Collected here are 8 aluminium vacancies together with their defect formation energy and maximum shift of a host atom, as calculated in MACE 0.3.16 with MACE-MPA-0.

```
crystal,crystal structure,defect,defect formation energy (eV),max. shift of a host atom (Å)
GaAl3N4,Pmn2_1,"Al vacancy (site 2 of 3), cell of 31 atoms",8.0,0.843
Al2SbAs,P-4m2,"Al vacancy, cell of 31 atoms",2.0,0.410
AlIn2Cu3O6,P-3m1,"Al vacancy, cell of 47 atoms",7.6,0.275
Ba2TaAlO6,P4/mmm,"Al vacancy, cell of 39 atoms",8.5,0.258
Al4SbAs2P,P3m1,"Al vacancy (next to 4 As), cell of 31 atoms",3.4,0.200
Zr4Al2CO,P-3m1,"Al vacancy, cell of 31 atoms",2.1,0.093
Al5W,P6_322,"Al vacancy (site 1 of 3), cell of 47 atoms",1.3,0.076
AlAg,R-3m,"Al vacancy, cell of 31 atoms",0.5,0.036
```

On the whole, the defect formation energy is higher where the maximum shift of a host atom is larger, although the rule is not strict. The Al vacancy in Al2SbAs and the Al vacancy in Ba2TaAlO6 provide a counterexample. The maximum shift of a host atom of the Al vacancy in Al2SbAs is larger (0.410 Å against 0.258 Å), but the defect formation energy of the Al vacancy in Al2SbAs is lower (2.0 eV against 8.5 eV).

At 8.5 eV, the defect formation energy of the Al vacancy in Ba2TaAlO6 is the highest in the table. At the other end stands the Al vacancy in AlAg, whose defect formation energy of 0.5 eV is the lowest. A mean defect formation energy of 6.1 eV belongs to the 3 crystals that contain oxygen, and one of 3.0 eV to all the others. Here the defects carry no charge, and the energies refer to exchanging atoms with the pure elements.